### Crystals of space group Pmm2 that contain phosphorus and their band gaps

The table lists 14 crystals of space group Pmm2 that contain phosphorus together with their band gaps, as calculated with LDA in GPAW 26.7.0. For the geometry, we relied on structures relaxed earlier with PBE. The mean atomic mass is given by the formula of each crystal and is not an output of the calculations.

| crystal | band gap (eV) | mean atomic mass (u) |
|---|---|---|
| Al5GaP6 | 1.482 | 32.5 |
| Al6AsP5 | 1.246 | 32.6 |
| Al5GaAsP5 | 1.327 | 36.2 |
| Al6SbP5 | 0.420 | 36.5 |
| Al3InAsP3 | 1.307 | 45.5 |
| AlGaIn2P4 | 0.968 | 56.3 |
| Al3InAs3P | 1.189 | 56.4 |
| Al4Sb2AsP | 0.564 | 57.2 |
| VMo3P4 | 0.000 | 57.8 |
| AlSb3P4 | 0.000 | 64.5 |
| InBSbP | 0.000 | 69.6 |
| Al2In2SbAs2P | 0.212 | 73.3 |
| In4As3P | 0.000 | 89.4 |
| TaNbAsP | 0.000 | 94.9 |

As a rough rule here, the higher the mean atomic mass, the smaller the band gap. Compare Al3InAs3P with Al6SbP5. The mean atomic mass is higher for Al3InAs3P (56.4 u against 36.5 u), but the band gap of Al3InAs3P is larger (1.189 eV against 0.420 eV). Likewise, Al2In2SbAs2P has a higher mean atomic mass than VMo3P4 (73.3 u and 57.8 u), while its band gap is larger, with 0.212 eV for Al2In2SbAs2P and 0.000 eV for VMo3P4. The mean atomic mass barely separates Al3InAs3P from Al4Sb2AsP, at 56.4 u and 57.2 u, while the band gap does, at 1.189 eV and 0.564 eV. Averaged over the 10 crystals that contain aluminium, the band gap is 0.871 eV. The other crystals average 0.000 eV.

As usual for LDA, the band gaps here are likely smaller than what is measured.